### Table: outward shift of the neighbours and maximum shift of a host atom of magnesium vacancies in crystals that contain oxygen

The 13 magnesium vacancies in crystals that contain oxygen in the following table were each treated with SevenNet-l3i5 in SevenNet 0.13.0, and the table shows the calculated outward shift of the neighbours and maximum shift of a host atom.

```
crystal     crystal structure                                      defect  mean outward shift of neighbours (Å)  max. shift of a host atom (Å)
MgZnGeO4                 Imma                Mg vacancy, cell of 27 atoms                                  0.10                          0.124
Mg6ZnCrO8              P4/mmm  Mg vacancy (site 2 of 3), cell of 31 atoms                                  0.13                          0.150
BaSrMgTeO6              F-43m                Mg vacancy, cell of 39 atoms                                  0.05                          0.156
MgZnCdO3                P-3m1                Mg vacancy, cell of 47 atoms                                  0.14                          0.160
MgNiO2                   R-3m                Mg vacancy, cell of 27 atoms                                  0.16                          0.166
Mg4ZnO5                  I4/m                Mg vacancy, cell of 39 atoms                                  0.14                          0.195
Mg5ZnO6                  Cmmm  Mg vacancy (site 1 of 3), cell of 23 atoms                                  0.12                          0.202
MgSiO3                   C2/m                Mg vacancy, cell of 29 atoms                                  0.02                          0.221
CaMgO2                   R-3m                Mg vacancy, cell of 27 atoms                                  0.21                          0.224
MgTi2MnO6                  R3                Mg vacancy, cell of 39 atoms                                  0.17                          0.262
MgZn3O4                  P3m1  Mg vacancy (site 2 of 2), cell of 47 atoms                                  0.34                          0.508
MgZnO2                     Cm  Mg vacancy (site 3 of 4), cell of 31 atoms                                  0.30                          0.537
Mg2ZnCdO4                  Pm  Mg vacancy (site 2 of 2), cell of 31 atoms                                  0.27                          0.581
```

The maximum shift of a host atom and the outward shift of the neighbours broadly move together. A crystal with a larger maximum shift of a host atom will usually have a larger outward shift of the neighbours, though not always. The Mg vacancy in MgSiO3 and the Mg vacancy in Mg6ZnCrO8 go against this tendency. The maximum shift of a host atom is larger for the Mg vacancy in MgSiO3 (0.221 Å) than for the Mg vacancy in Mg6ZnCrO8 (0.150 Å), whereas the outward shift of the neighbours of the Mg vacancy in MgSiO3, 0.02 Å, is smaller than that of the Mg vacancy in Mg6ZnCrO8, 0.13 Å.

The maximum shift of a host atom ranges from 0.124 Å for the Mg vacancy in MgZnGeO4 to 0.581 Å for the Mg vacancy in Mg2ZnCdO4. A similar maximum shift of a host atom does not imply a similar outward shift of the neighbours. For the Mg vacancy in MgSiO3 and the Mg vacancy in CaMgO2 the maximum shifts of a host atom are 0.221 Å and 0.224 Å, whereas the outward shifts of the neighbours are 0.02 Å and 0.21 Å.